Values of density and volume per atom for 12 crystals that contain tellurium. They were calculated in VASP with rev-vdW-DF2.

\begin{tabular}{lrrr}
\hline
crystal & structure & density (g/cm³) & volume per atom (Å³) \\
\hline
MgTe & zinc blende & 3.7 & 33.83 \\
GaTe & P6\_3/mmc & 5.3 & 30.80 \\
ZrHf2Te5S & Cm & 7.1 & 28.96 \\
Sn2Te2SeS & P3m1 & 5.9 & 28.16 \\
Pb4Sb2Te2S5 & R-3m & 6.8 & 27.77 \\
HfWTe4 & P2/m & 8.9 & 27.04 \\
Hg2SnTeSe2 & P3m1 & 8.5 & 26.22 \\
Sc2TeSe2 & R3m & 4.9 & 25.44 \\
Zn4SnTe4Se & R3m & 6.6 & 24.22 \\
ZrNbTe2S2 & P2/m & 5.8 & 24.12 \\
Pd2Pt2TeSe6S & P1 & 7.6 & 22.59 \\
MoTeO6 & P2\_1/m & 5.3 & 12.45 \\
\hline
\end{tabular}

For density, the top value is 8.9 g/cm³, for HfWTe4. The bottom value is 3.7 g/cm³, for MgTe. No clear trend connects density with volume per atom for these crystals. Density (g/cm³) = 1.6605 × mean atomic mass (u) / volume per atom (Å³).